Calculated values of formation energy and volume per atom for crystals of three elements

This table gives the formation energy and volume per atom of 11 crystals of three elements. All values were calculated with MACE-MPA-0 using MACE.

| crystal | formation energy (eV/atom) | volume per atom (Å³) |
|---|---|---|
| Ca3MgSe4 (Imm2) | -1.718 | 30.6 |
| Hg2PBr (R-3m) | 0.009 | 25.2 |
| Mg2ZnS3 (P3m1) | -1.205 | 22.2 |
| Si4Ge3C (P-43m) | 0.210 | 18.4 |
| LiIn2Pd (Heusler) | -0.461 | 18.2 |
| InFe3Rh4 (Pmmm) | -0.111 | 14.6 |
| Al2Ga2Ni7 (P-6m2) | -0.371 | 12.5 |
| Ni3Si2Ge (Pmm2) | -0.351 | 12.1 |
| Co4WMo (F-43m) | 0.031 | 12.0 |
| TaRuC2 (P-6) | 0.427 | 11.3 |
| ZrTi5O6 (P-6) | -2.504 | 10.8 |

The volumes per atom show no clear dependence on the formation energies in this table. In this set, the formation energy is highest for TaRuC2 and lowest for ZrTi5O6.